Bromine-doped crystals: change in volume per atom, maximum gap near the Fermi level and distance to the site's neighbours

The table below lists the change in volume per atom, maximum gap near the Fermi level and distance to the site's neighbours of 13 bromine-doped crystals, all calculated with rVV10 in the unnamed plane-wave code.

| crystal | crystal structure | defect | change in volume (%) | max. gap near the Fermi level (eV) | mean distance to neighbours (Å) |
|---|---|---|---|---|---|
| BeCl2 | Ibam | Br-doped, cell of 30 atoms | 1.361 | 5.87 | 2.203 |
| TlI | Cmcm | Br-doped, cell of 24 atoms | -1.062 | 1.90 | 3.510 |
| SiS2 | CdI2 type | Br-doped, cell of 54 atoms | 1.283 | 1.24 | 2.684 |
| HgO | Pnma | Br-doped, cell of 32 atoms | 6.872 | 0.79 | 2.736 |
| Ge3SnSe3S | Pm | Br-doped, cell of 32 atoms | -0.340 | 0.78 | 2.976 |
| ZrHf2Se4S2 | Cm | Br-doped, cell of 27 atoms | 0.680 | 0.70 | 2.861 |
| WSe2 | P6_3/mmc | Br-doped, cell of 24 atoms | -0.102 | 0.68 | 2.690 |
| Ge4SnTe4S | R3m | Br-doped, cell of 30 atoms | -0.963 | 0.66 | 3.037 |
| GeSnSe2 | Pmn2_1 | Br-doped, cell of 32 atoms | 0.087 | 0.51 | 2.992 |
| BiI | C2/m | Br-doped, cell of 24 atoms | -1.004 | 0.45 | 3.001 |
| GeS2 | P4_2/nmc | Br-doped, cell of 24 atoms | 2.864 | 0.40 | 2.587 |
| InSbTe2S | R3m | Br-doped, cell of 35 atoms | 2.222 | 0.36 | 3.157 |
| ZrS3 | P2_1/m | Br-doped, +2% biaxial strain in the (001) plane, cell of 32 atoms | 0.482 | 0.22 | 2.719 |

If we sort by maximum gap near the Fermi level, Br-doped BeCl2 comes out on top with 5.87 eV and Br-doped ZrS3 ends up last with 0.22 eV. The distance to the site's neighbours and the maximum gap near the Fermi level do not seem to follow each other here in any clear way.